## Point defects in crystals that contain arsenic and their calculated distance to the site's neighbours and change in volume per atom

Listed here are 14 point defects in crystals that contain arsenic together with their distance to the site's neighbours and change in volume per atom, which were computed with GFN1-xTB using tblite.

| crystal | crystal structure | defect | mean distance to neighbours (Å) | change in volume (%) |
|---|---|---|---|---|
| Al5GaAs2P4 | Cm | 12.5% C | 2.1001 | −3.9 |
| GaAlAs2 | Cm | In-doped, cell of 32 atoms | 2.6674 | 0.1 |
| Al2Ga2InAs5 | R3m | Zn-doped, cell of 30 atoms | 2.5503 | 0.1 |
| Ga4As3P | R3m | Zn-doped, −0.5% biaxial strain in the (0001) plane, cell of 32 atoms | 2.5073 | 0.3 |
| Ga2InAs2P | P3m1 | 25% S | 2.5890 | 0.6 |
| AlAs | wurtzite | Zn-doped, cell of 36 atoms | 2.5271 | 0.7 |
| In7As4P3 | R3 | Se-doped, cell of 28 atoms | 2.6889 | 1.3 |
| In3As2P | I-4m2 | 6.67% Pb, −1.5% biaxial strain in the (001) plane | 2.7409 | 1.3 |
| Al2Ga4SbAs5 | Pm | Bi-doped, cell of 48 atoms | 2.6159 | 1.5 |
| AlGaAsP | Pmm2 | Hg-doped, cell of 32 atoms | 2.6632 | 1.6 |
| InAs | Imm2 | Bi-doped, +3% biaxial strain in the (110) plane, cell of 32 atoms | 2.8701 | 1.7 |
| In5As4P | R3m | Te-doped, cell of 30 atoms | 2.8543 | 2.4 |
| Al3As2P | P3m1 | 16.7% Sn | 2.6680 | 3.2 |
| AlGa2As3 | Pm | Te-doped, cell of 24 atoms | 2.7597 | 4.2 |

The distance to the site's neighbours and the change in volume per atom tend to rise together: where the distance to the site's neighbours is larger, the change in volume per atom is mostly larger too. The tendency does not hold for every pair. In-doped GaAlAs2 has the larger distance to the site's neighbours (2.6674 Å against 2.5271 Å for Zn-doped AlAs), yet its change in volume per atom of 0.1 % is smaller than that of Zn-doped AlAs, at 0.7 %.